**Calculated mean nearest-neighbour distance and band gap of crystals of space group P6_3mc**

For 12 crystals of space group P6_3mc, the mean nearest-neighbour distance and band gap were calculated with AM05 using SIESTA 5.4.2. The results are tabulated below.

```
crystal  mean nearest-neighbour distance (Å)  band gap (eV)
KMgAs                                  2.879          0.463
ZnSnTe2                                2.763          0.364
LuAuGe                                 2.716          0.000
HgZnTe2                                2.707          0.168
ZnCdTe2                                2.704          0.852
CdS                                    2.522          1.302
MgZnSe2                                2.507          1.721
MgS                                    2.472          3.407
CuS                                    2.230          0.000
SnC                                    2.194          1.017
ZrC                                    2.176          0.504
Ga3PN2                                 2.025          0.000
```

KMgAs had the largest mean nearest-neighbour distance, at 2.879 Å, and Ga3PN2 the smallest, at 2.025 Å. Sorting by the mean nearest-neighbour distance did not bring the band gap into any clear order here.